# The band gap, volume per atom and density of crystals with the zinc-blende structure

This table collects calculated band gap, volume per atom and density for 8 crystals with the zinc-blende structure. The calculations were carried out in the unnamed code with LDA. The mean atomic mass was not calculated but simply worked out from each formula.

| crystal | band gap (eV) | volume per atom (Å³) | mean atomic mass (u) | density (g/cm³) |
|---|---|---|---|---|
| PbSe | 0.30 | 37.7 | 143 | 6.3 |
| AgI | 1.06 | 32.0 | 117 | 6.1 |
| ZnSe | 1.25 | 21.6 | 72 | 5.6 |
| InF | 1.18 | 23.4 | 67 | 4.8 |
| MgTe | 2.38 | 32.3 | 76 | 3.9 |
| SiI | 0.00 | 37.5 | 77 | 3.4 |
| MgSe | 2.55 | 25.3 | 52 | 3.4 |
| CsH | 2.43 | 37.7 | 67 | 3.0 |

There is a general tendency for the density to be higher where the mean atomic mass is higher. SiI and InF are a case where the tendency fails, since SiI has the higher mean atomic mass (77 u compared with 67 u) but a density that is lower (3.4 g/cm³ compared with 4.8 g/cm³).

Because density is the mean atomic mass divided by the volume per atom, the lower density of SiI follows from its larger volume per atom (37.5 Å³, against 23.4 Å³ for InF), which outweighs its heavier atoms. Of the crystals in the table, PbSe has the highest density (6.3 g/cm³) and CsH has the lowest density (3.0 g/cm³).